# Calculated Young's modulus, elastic constant C44 and elastic constant C11 for crystals that contain lithium

The following table gives calculated Young's modulus, elastic constant C44 and elastic constant C11 for 20 crystals that contain lithium. The calculations used MACE-MPA-0 and were carried out with MACE.

```
crystal	structure	Young's modulus (GPa)	C44 (GPa)	C11 (GPa)
Li2SnN2	P-3m1	167.79	72.99	227
Li2Ta2CdO7	I4/mmm	166.36	57.29	317
Li2NiAuO4	I-4m2	155.80	69.01	215
LiCuO2	R-3m	129.87	41.74	214
LiAgO	P4/mmm	108.58	27.51	144
NaLiFe2P2	P4mm	88.23	25.82	137
Li8RhO6	P6_3cm	87.47	39.61	126
NaLi6BiO6	R-3m	80.54	33.73	133
LiTbSn	half-Heusler	76.98	33.31	84
Li4In2CoAu	R3m	66.72	22.72	98
Li4ZnAg2Si	R3m	65.48	21.03	103
Li2AgP	P6_3/mmc	63.26	19.65	105
LiAg2	P-62m	58.70	17.77	76
Li2AlAuAs2	R3m	56.44	18.75	90
NaLi2Pb	Heusler	48.10	25.10	47
LiInS2	P3m1	39.23	12.10	63
LiPb	CsCl type	37.68	19.98	42
Li3Ga	Fm-3m	35.61	27.14	30
Li2Ag	R3m	24.16	7.05	48
Li3Zn	Fm-3m	20.72	21.60	20
```

Values of the Young's modulus lie between 20.72 GPa, for Li3Zn, and 167.79 GPa, for Li2SnN2. A higher Young's modulus goes, for most of the crystals, with a higher elastic constant C11. The tendency does not hold for LiTbSn and Li2AgP. Although the Young's modulus of LiTbSn is higher (76.98 GPa compared with 63.26 GPa), its elastic constant C11, 84 GPa, is lower than that of Li2AgP, 105 GPa. LiPb and Li2Ag also do not follow the tendency. The Young's modulus of LiPb is 37.68 GPa and that of Li2Ag is 24.16 GPa, so LiPb has the higher Young's modulus. Its elastic constant C11, however, is 42 GPa, which is lower than the 48 GPa of Li2Ag. The 6 crystals that contain oxygen have a mean Young's modulus of 121.44 GPa, compared with 60.65 GPa for the others.